For each of 9 phosphorus-doped crystals that contain arsenic, the distance to the site's neighbours and gap between filled and empty levels were calculated with r2SCAN in the unnamed plane-wave code and entered in the table below.

\begin{tabular}{lrrrr}
\hline
crystal & crystal structure & defect & mean distance to neighbours (Å) & gap between filled and empty levels (eV) \\
\hline
Sr2As & I4/mmm & P-doped, cell of 30 atoms & 3.351 & 0.00 \\
InAs & I-4m2 & P-doped, −3\% biaxial strain in the (001) plane, cell of 32 atoms & 2.553 & 0.17 \\
AlIn5As6 & Cm & P-doped, cell of 24 atoms & 2.545 & 0.46 \\
GaAs & zinc blende & P-doped, cell of 32 atoms & 2.527 & 0.27 \\
Ga3In3SbAs5 & P3m1 & P-doped, cell of 48 atoms & 2.505 & 0.00 \\
Al2In2SbAs3 & Pmm2 & P-doped, cell of 32 atoms & 2.504 & 0.81 \\
ZnCdAs4 & F222 & P-doped, cell of 24 atoms & 2.438 & 0.76 \\
Al4In3As7 & R3m & P-doped, cell of 42 atoms & 2.434 & 1.20 \\
Mg2AsN3 & Cmc2\_1 & P-doped, cell of 48 atoms & 2.148 & 2.76 \\
\hline
\end{tabular}

On the whole, the gap between filled and empty levels is smaller where the distance to the site's neighbours is larger. P-doped AlIn5As6 and P-doped Ga3In3SbAs5 do not fit the pattern. With 2.545 Å, P-doped AlIn5As6 has a larger distance to the site's neighbours than P-doped Ga3In3SbAs5 with 2.505 Å, yet the gap between filled and empty levels of P-doped AlIn5As6 (0.46 eV) is larger than that of P-doped Ga3In3SbAs5 (0.00 eV).